### Table of densities of states near the Fermi level for crystals that contain niobium

The table below lists the calculated densities of states near the Fermi level of 9 crystals that contain niobium, obtained with AM05 in SIESTA 5.4.2. Structural relaxation was not part of these runs: it had been done before with PBEsol. Keep in mind that the mean atomic mass follows from the formula alone.

```
crystal,DOS within 0.2 eV of the Fermi level (states/eV per atom),mean atomic mass (u)
NbCrO4 (I-4m2),0.136,34.82
Sr2TiNbO6 (P4/mmm),0.187,41.20
TaNb3N4 (Pmm2),0.194,64.46
Zr2NbC2N (P-3m1),0.261,52.23
Nb4N3 (I4/mmm),0.397,59.09
Zr2Nb3N5 (I4/mmm),0.403,53.12
Nb2W3 (C2/m),0.490,147.47
NbNiRuSi2 (I-4m2),0.547,61.77
NbMnSn2 (P2_1),0.707,96.32
```

- The density of states near the Fermi level ranges from 0.136 states/eV per atom for NbCrO4 up to 0.707 states/eV per atom for NbMnSn2.
- If the rows are compared pairwise, the one with the higher mean atomic mass usually also has the higher density of states near the Fermi level.
- TaNb3N4 runs against this trend. Its mean atomic mass is higher than that of Zr2Nb3N5 (64.46 u against 53.12 u), yet its density of states near the Fermi level is lower (0.194 states/eV per atom against 0.403 states/eV per atom).